Crystals that contain nickel: density, formation energy and volume per atom

The table lists the density, formation energy and volume per atom of 14 crystals that contain nickel. We calculate all values with PBE in VASP 6.6.1.

\begin{tabular}{lrrrr}
\hline
crystal & structure & density (g/cm³) & formation energy (eV/atom) & volume per atom (Å³) \\
\hline
Ti4CoNi3Si4 & Pm & 5.7 & -0.8346 & 13.167 \\
CoNiRuGe6 & C2/m & 7.5 & -0.1330 & 16.162 \\
InNi2Sb & Pmma & 8.3 & -0.1984 & 17.612 \\
Ni3PtSi8 & P4/mmm & 5.8 & -0.3568 & 14.195 \\
NiRuSi2 & Pmn2\_1 & 6.9 & -0.5890 & 13.003 \\
Ni3Au2Sn2 & Cm & 11.3 & -0.0972 & 16.975 \\
Ni2AuSn & Heusler & 12.1 & -0.1179 & 14.918 \\
ScNi2RuO6 & R3 & 5.7 & -1.4652 & 10.536 \\
NiPdSiGe & Pmn2\_1 & 7.6 & -0.4007 & 14.460 \\
TiAl2Ni & I4/mmm & 4.7 & -0.3196 & 14.184 \\
NiCu2O4 & Imma & 5.8 & -0.6392 & 10.168 \\
Al2Ni5Pt & R-3m & 9.3 & -0.4112 & 12.124 \\
Ni6Sn2B & P-62m & 8.7 & -0.1739 & 12.705 \\
Zn2NiPd & Pmmm & 9.2 & -0.3848 & 13.306 \\
\hline
\end{tabular}

The highest formation energy we find is that of Ni3Au2Sn2, -0.0972 eV/atom, and the lowest formation energy is that of ScNi2RuO6, -1.4652 eV/atom. Crystals with a larger volume per atom tend to have a higher formation energy as well. NiPdSiGe does not follow this trend. Its volume per atom is larger than that of Ni6Sn2B (14.460 Å³ against 12.705 Å³), but its formation energy is lower (-0.4007 eV/atom against -0.1739 eV/atom). The mean formation energy is -0.1297 eV/atom for the 3 crystals that contain tin, compared with -0.5211 eV/atom for the rest of the table.